Calculated values of mean nearest-neighbour distance and density follow for 11 crystals of three elements. Method: optB88-vdW. Program: SIESTA. The calculations do not give the mean atomic mass. The formula fixes it.

| crystal | structure | mean nearest-neighbour distance (Å) | mean atomic mass (u) | density (g/cm³) |
|---|---|---|---|---|
| TaNbIr2 | P4/mmm | 2.80 | 164.6 | 17.0 |
| Cu4SbAs | P4mm | 2.56 | 75.1 | 7.9 |
| ZnCO3 | R-3c | 1.47 | 25.1 | 4.3 |
| GePbP2 | I-42d | 2.53 | 85.4 | 5.7 |
| Mg2Cd3O5 | Imm2 | 2.08 | 46.6 | 5.2 |
| ZrSnS4 | P-3m1 | 2.60 | 56.4 | 4.1 |
| TlHgBr3 | cubic perovskite | 3.01 | 128.9 | 6.2 |
| Li2GaAu | F-43m | 2.71 | 70.1 | 7.6 |
| Zn4As2S | P4/mmm | 2.58 | 63.3 | 5.3 |
| CoNiCu | Imm2 | 2.48 | 60.4 | 9.0 |
| Si3SnC4 | P3m1 | 1.93 | 31.4 | 4.3 |

The trend is positive. Crystals whose mean atomic mass is higher usually show a larger mean nearest-neighbour distance. The trend fails for GePbP2 and ZrSnS4. Of the two, GePbP2 has the higher mean atomic mass, at 85.4 u against 56.4 u. Yet its mean nearest-neighbour distance of 2.53 Å is smaller than the 2.60 Å of ZrSnS4.